This screening covers 9 selenium-doped crystals. For each crystal, the distance to the site's neighbours and change in volume per atom were computed at the r2SCAN level using VASP.

| crystal | crystal structure | defect | mean distance to neighbours (Å) | change in volume (%) |
|---|---|---|---|---|
| Ti8C5 | R-3m | Se-doped, cell of 26 atoms | 2.458 | 6.727 |
| AlN | wurtzite | Se-doped, cell of 48 atoms | 2.319 | 4.004 |
| KCl | rock salt | Se-doped, cell of 32 atoms | 3.250 | 1.466 |
| Ga5InSb4As2 | P3m1 | Se-doped, cell of 36 atoms | 2.667 | 0.906 |
| Si | P6_3/mmc | Se-doped, cell of 36 atoms | 2.529 | 0.723 |
| AlAs | rock salt | Se-doped, cell of 54 atoms | 2.703 | 0.201 |
| Ga3SbAs2 | P3m1 | Se-doped, cell of 36 atoms | 2.569 | -0.271 |
| In3SbAs2 | I-4m2 | Se-doped, cell of 30 atoms | 2.767 | -0.440 |
| K3Bi | P6_3/mmc | Se-doped, cell of 24 atoms | 3.838 | -0.845 |

In this table, the change in volume per atom mostly falls as the distance to the site's neighbours rises. A few crystals may depart from this. Compare Se-doped KCl with Se-doped Ga3SbAs2. The distance to the site's neighbours is 3.250 Å for Se-doped KCl and 2.569 Å for Se-doped Ga3SbAs2. The change in volume per atom, however, is 1.466 % for Se-doped KCl and -0.271 % for Se-doped Ga3SbAs2, so that of Se-doped KCl is larger. Of all crystals listed, Se-doped K3Bi has the largest distance to the site's neighbours (3.838 Å). Se-doped AlN has the smallest distance to the site's neighbours (2.319 Å).